**Calculated Fermi velocities for crystals of space group P4/mmm**

For 13 crystals of space group P4/mmm, we calculated the Fermi velocities with PBEsol, running Elk. Here is what came out. All geometries come from an earlier relaxation with PBE. Unlike the other columns, the mean atomic mass comes straight from the formula rather than from the calculations.

```
crystal  mean Fermi velocity (×10⁵ m/s)  mean atomic mass (u)
FeSi2                              2.33                    37
TiAl                               3.69                    37
ZrTiN2                             7.26                    42
ZnSnS2                             6.56                    62
AlIn                              14.54                    71
HfNbCN                             7.80                    74
TaNbC2                             8.48                    74
CdSnSeS                            7.22                    86
TaAlRu2                            4.55                   103
ZnSnTe2                            7.07                   110
Eu2TeS                             1.38                   116
InSb                               9.35                   118
Pt2SiGe                            6.51                   123
```

None of the other crystals reaches the Fermi velocity of AlIn, which is 14.54 ×10⁵ m/s, and none goes below that of Eu2TeS, which is 1.38 ×10⁵ m/s. We see no clear relation between the mean atomic mass and the Fermi velocity in this table. With a mean atomic mass of 116 u for Eu2TeS and 118 u for InSb, the two are close, yet the Fermi velocity is 1.38 ×10⁵ m/s for Eu2TeS and 9.35 ×10⁵ m/s for InSb.